### Maximum atomic spin moment and maximum gap near the Fermi level calculated for point defects in crystals that contain calcium

Listed here are 12 point defects in crystals that contain calcium together with their maximum atomic spin moment and maximum gap near the Fermi level, which were obtained from HSE06 calculations in the unnamed plane-wave code.

```
crystal,crystal structure,defect,max. spin moment of an atom (μB),max. gap near the Fermi level (eV)
CaMoO4,I4_1/a,"Sc-doped, cell of 48 atoms",0.2,4.0
CaSnO3,R-3,"Ga-doped, cell of 40 atoms",0.3,4.1
CaVO2,C2/m,"Ti-doped, cell of 32 atoms",2.4,1.9
Ca2VO3,C2/m,"Cr-doped, cell of 48 atoms",3.4,2.9
CaGe2O5,Pbam,"P-doped, cell of 32 atoms",0.4,1.8
Ca2Nb2O7,Fd-3m,"Na-doped, cell of 44 atoms",0.5,2.2
CaTiGeO5,C2/c,"Bi-doped, cell of 32 atoms",0.3,1.5
CaV2O5,Pmmn,"N-doped, cell of 32 atoms",0.8,2.9
Ca2NiN2,I4/mmm,"O-doped, cell of 30 atoms",1.3,2.0
Ca2PtO4,Pbam,"N-doped, cell of 28 atoms",0.6,2.2
SrCaSb,I4/mmm,"Pb-doped, cell of 30 atoms",0.0,0.5
CaSiO3,cubic perovskite,"H-doped, cell of 40 atoms",0.1,4.0
```

At the upper end of the range of maximum atomic spin moment lies Cr-doped Ca2VO3 with 3.4 μB, and at the lower end Pb-doped SrCaSb with 0.0 μB. For these entries, knowing the maximum gap near the Fermi level does not allow the maximum atomic spin moment to be judged in any clear way. On average, crystals that contain vanadium (3 of them) show a maximum atomic spin moment of 2.2 μB, and the others one of 0.4 μB.